Below are calculated values for 9 crystals with the bcc structure. The table gives the lattice parameter a and density, computed with rev-vdW-DF2 in CP2K.

```
crystal	a (Å)	density (g/cm³)
Ti	3.231	4.7
Mg	3.610	1.7
Ag	3.278	10.2
Rb	5.582	1.6
Cs	5.910	2.1
In	3.806	6.9
Na	4.194	1.0
Zr	3.554	6.8
W	3.170	19.2
```

In general, a higher density goes with a smaller lattice parameter a. Cs and Na go against this. Cs has a higher density (2.1 g/cm³ against 1.0 g/cm³), yet its lattice parameter a is larger (5.910 Å against 4.194 Å).

In and Ti also break the trend. In has the higher density (6.9 g/cm³ against 4.7 g/cm³), but its lattice parameter a is larger (3.806 Å against 3.231 Å). Of all crystals in the table, W has the highest density and Na the lowest.